Table of maximum atomic spin moments for crystals of space group I4/m

For 10 crystals of space group I4/m, the maximum atomic spin moments were calculated with LAK, using VASP 6.6.1, and the results are collected in the table. Before these calculations, the crystal structures had been relaxed with r2SCAN. No calculation enters the mean atomic mass, which follows from the composition given by each formula.

```
crystal    mean atomic mass (u)  max. spin moment of an atom (μB)
Sr2HfRuO6                  55.1                             1.433
Zr4CrN5                    48.7                             3.029
Ti4CrN5                    31.3                             2.585
Sr2ZrRuO6                  46.4                             1.445
Hf4CrN5                    83.6                             2.997
Ag4Mo                     105.5                             3.010
Sr2RuSnO6                  49.1                             1.502
V4CrN5                     32.6                             2.639
Sr2MgReO6                  48.2                             0.935
Sr2NiReO6                  51.6                             1.720
```

Sorting by maximum atomic spin moment does not put the mean atomic mass values into any recognisable order. Averaged over the 5 crystals that contain oxygen, the maximum atomic spin moment is 1.407 μB, and over the remaining ones it is 2.852 μB.